In the following table, 8 films that contain chlorine are compared by their mean nearest-neighbour distance, electron affinity and band gap, as calculated with PBE in GPAW 26.7.0.

| crystal | crystal structure | film | mean nearest-neighbour distance (Å) | electron affinity (eV) | band gap (eV) |
|---|---|---|---|---|---|
| Si4Cl(111) | – | 13 Å, H-capped, Cl at the surface | 2.246 | 4.8 | 0.87 |
| PbClF(11-20) | P6_3/mmc | 8.5 Å | 2.511 | 3.0 | 3.84 |
| NaCl(110) | rock salt | 18.1 Å | 2.792 | 1.9 | 4.34 |
| BaBrCl(100) | P4/nmm | 4.9 Å | 3.128 | 2.2 | 5.18 |
| GaCuAsCl(010) | Cc | 7.9 Å | 2.311 | 3.7 | 1.16 |
| Li2ICl(11-20) | R-3m | 10.0 Å | 2.547 | 2.2 | 3.60 |
| K2PdCl6(111) | Fm-3m | 5.7 Å | 2.553 | 5.4 | 1.48 |
| Tl3ICl2(11-20) | P-6m2 | 4.6 Å | 3.043 | 2.6 | 2.82 |

Among these crystals, BaBrCl(100) shows the largest mean nearest-neighbour distance (3.128 Å), while Si4Cl(111) shows the smallest (2.246 Å). A larger mean nearest-neighbour distance tends to go with a larger band gap, although the relation is not strict. Against this tendency, the band gap of K2PdCl6(111) is smaller than that of PbClF(11-20), 1.48 eV as opposed to 3.84 eV, even though K2PdCl6(111) has the larger mean nearest-neighbour distance of the two (2.553 Å as opposed to 2.511 Å). Although the mean nearest-neighbour distance of Li2ICl(11-20) (2.547 Å) is close to that of K2PdCl6(111) (2.553 Å), the two crystals differ markedly in band gap, with 3.60 eV and 1.48 eV.